For 20 crystals that contain selenium, the minimum direct gap, maximum zone-centre phonon frequency without LO shift and minimum optical phonon frequency were calculated with PBE+D3 using CP2K 2026.2, and the results are given in the table.

```
crystal        structure  minimum direct gap (eV)  max. phonon at Γ, no LO shift (cm⁻¹)  min. optical phonon at Γ (cm⁻¹)
Al4TeSeS2           P3m1                    1.206                                   466                            22.83
CaLi4Se2I2        P4/mmm                    2.472                                   449                            33.14
SrLi4Se2I2        P4/mmm                    2.243                                   420                            18.37
AuSbSeS              R3m                    1.444                                   379                            34.29
Li2Se       antifluorite                    3.552                                   377                           299.20
LiIn2AgSe4           I-4                    0.782                                   354                            37.00
Zn3SeS2             P3m1                    1.487                                   339                           105.86
GaSe               P-6m2                    0.675                                   329                            88.70
Sn4SeS7             P3m1                    1.238                                   321                            69.05
SnSeS             P6_3mc                    0.945                                   313                            23.15
GaInTeSe           P-6m2                    0.168                                   300                            31.30
SnSeS               P2/m                    0.896                                   298                            65.11
GaInSe2           P6_3mc                    0.236                                   278                           -61.26
In2SeS               R3m                    0.449                                   262                            42.74
Cd2SeS               R3m                    0.652                                   259                            33.24
LiSbSe2             R-3m                    0.601                                   253                            50.39
As2Se3              R-3m                    0.346                                   251                            65.25
ZnCdTeSe            P3m1                    0.679                                   220                           -28.65
Cd3Te2Se            P3m1                    0.294                                   183                            21.80
Cd2TeSe             P3m1                    0.198                                   176                            24.74
```

Crystals with a higher maximum zone-centre phonon frequency without LO shift tend to have a larger minimum direct gap as well. Counter to the trend, GaInTeSe shows a minimum direct gap of 0.168 eV, which is smaller than the 0.679 eV found for ZnCdTeSe, even though GaInTeSe has the higher maximum zone-centre phonon frequency without LO shift (300 cm⁻¹ against 220 cm⁻¹). The tendency is also broken by Al4TeSeS2 and Li2Se. The maximum zone-centre phonon frequency without LO shift of Al4TeSeS2 (466 cm⁻¹) is higher than that of Li2Se (377 cm⁻¹), but the minimum direct gap of Al4TeSeS2 (1.206 eV) is smaller than the 3.552 eV reported for Li2Se. In the table, negative phonon frequencies denote imaginary frequencies, which indicate that the structure is not stable in this form.